Calculated band gap, density and mean nearest-neighbour distance for crystals of space group Pmm2 that contain oxygen

The values of band gap, density and mean nearest-neighbour distance shown here for 12 crystals of space group Pmm2 that contain oxygen were obtained from calculations with PBE, run in Quantum ESPRESSO. The mean atomic mass in the table comes from the formula of each crystal rather than from the calculations. Whether every crystal considered here can be made is not something these calculations can establish, and some exist only on paper.

| crystal | band gap (eV) | density (g/cm³) | mean nearest-neighbour distance (Å) | mean atomic mass (u) |
|---|---|---|---|---|
| LiTi2AlO6 | 3.047 | 2.80 | 1.802 | 22.6 |
| Ca2CdGeO5 | 1.823 | 3.13 | 1.990 | 38.4 |
| ZrHfTiSiO8 | 2.979 | 3.66 | 1.849 | 39.5 |
| LiAlSn2O6 | 0.000 | 4.83 | 1.968 | 36.7 |
| Li2TaNbO6 | 1.939 | 5.00 | 1.940 | 38.4 |
| SrZr2SnO6 | 3.026 | 5.45 | 2.132 | 48.5 |
| TaVO5 | 0.912 | 5.56 | 1.805 | 44.6 |
| Ba3ZrTi2O9 | 2.137 | 5.86 | 2.130 | 49.5 |
| TiVW2O10 | 0.000 | 6.05 | 1.837 | 44.7 |
| Zr2HfNbO8 | 0.000 | 7.14 | 2.066 | 48.5 |
| TiNbPb2O6 | 0.000 | 8.26 | 2.120 | 65.1 |
| ZrHf3O8 | 4.483 | 9.17 | 2.074 | 62.9 |

Although the band gap of LiTi2AlO6 (3.047 eV) is close to that of SrZr2SnO6 (3.026 eV), the two differ noticeably in density, with 2.80 g/cm³ against 5.45 g/cm³. No clear connection between band gap and density can be seen among these crystals.